# Maximum atomic spin moments in a set of crystals of space group C2/m

For 8 crystals of space group C2/m, the maximum atomic spin moments were calculated with r2SCAN using VASP 6.6.1. The results are collected in the following table. The geometries were not optimized with the present method. They had been relaxed with PBE in advance. No calculation is involved in the mean atomic mass, which is fixed by the chemical formula.

\begin{tabular}{lrr}
\hline
crystal & mean atomic mass (u) & max. spin moment of an atom (μB) \\
\hline
NiPd & 82.56 & 0.932 \\
MnCoNi6 & 58.25 & 3.649 \\
La2AlRuO6 & 50.19 & 0.803 \\
Al3Co2Cu & 43.73 & 1.189 \\
Ti3NbO8 & 30.37 & 0.244 \\
NaNiO2 & 28.42 & 0.864 \\
NaVO2 & 26.48 & 1.844 \\
Na2VF6 & 23.43 & 0.957 \\
\hline
\end{tabular}

The mean atomic mass and the maximum atomic spin moment do not appear to be related in any systematic way for these crystals. Of all crystals listed, MnCoNi6 shows the largest maximum atomic spin moment (3.649 μB). At the other end of the range stands Ti3NbO8, with 0.244 μB.